The table lists defect formation energy and maximum gap near the Fermi level for 15 indium vacancies, calculated with PBEsol in Quantum ESPRESSO.

| crystal | crystal structure | defect | defect formation energy (eV) | max. gap near the Fermi level (eV) |
|---|---|---|---|---|
| Al2GaIn3N6 | P31m | In vacancy, cell of 35 atoms | 6.184 | 0.35 |
| In3BiO6 | R3 | In vacancy (site 3 of 3), cell of 29 atoms | 5.283 | 1.00 |
| InTlS2 | R-3m | In vacancy, cell of 27 atoms | 4.175 | 0.69 |
| ScInCS | P3m1 | In vacancy, cell of 35 atoms | 3.961 | 0.59 |
| Ga2InAsP2 | Cm | In vacancy, cell of 35 atoms | 3.837 | 0.79 |
| MgAlInO4 | Imma | In vacancy, cell of 27 atoms | 8.174 | 2.70 |
| Sc2InN3 | C2/m | In vacancy, cell of 35 atoms | 4.788 | 1.18 |
| AlGaIn2P4 | I-4 | In vacancy (site 1 of 2), cell of 31 atoms | 4.188 | 1.08 |
| GaIn3O6 | R3 | In vacancy (site 2 of 3), cell of 39 atoms | 8.679 | 1.10 |
| Al3In2As5 | Imm2 | In vacancy, cell of 29 atoms | 3.368 | 0.51 |
| AlIn4P5 | Cm | In vacancy (site 4 of 4), cell of 29 atoms | 4.307 | 0.93 |
| Mg2AlIn3O8 | R-3m | In vacancy, cell of 27 atoms | 8.362 | 2.09 |
| AlInO3 | C2/m | In vacancy, cell of 29 atoms | 9.298 | 2.53 |
| ScAl2InN4 | P3m1 | In vacancy, cell of 31 atoms | 6.078 | 0.89 |
| Al2InAsP2 | Imm2 | In vacancy, cell of 29 atoms | 3.455 | 0.75 |

The largest maximum gap near the Fermi level in the table belongs to the In vacancy in MgAlInO4 (2.70 eV), the smallest to the In vacancy in Al2GaIn3N6 (0.35 eV). As a rule, though not without exceptions, the maximum gap near the Fermi level is larger for crystals whose defect formation energy is higher.

The tendency does not hold for the In vacancy in Al2GaIn3N6 and the In vacancy in Ga2InAsP2. Although the defect formation energy of the In vacancy in Al2GaIn3N6 is higher (6.184 eV compared with 3.837 eV), its maximum gap near the Fermi level of 0.35 eV is smaller than the 0.79 eV of the In vacancy in Ga2InAsP2. Separating the table into crystals that contain oxygen and those that do not gives mean maximum gaps near the Fermi level of 1.88 eV for the 5 in the first group and 0.78 eV for the rest.

The defect energies are given for neutral defects, with atoms exchanged with the pure elements.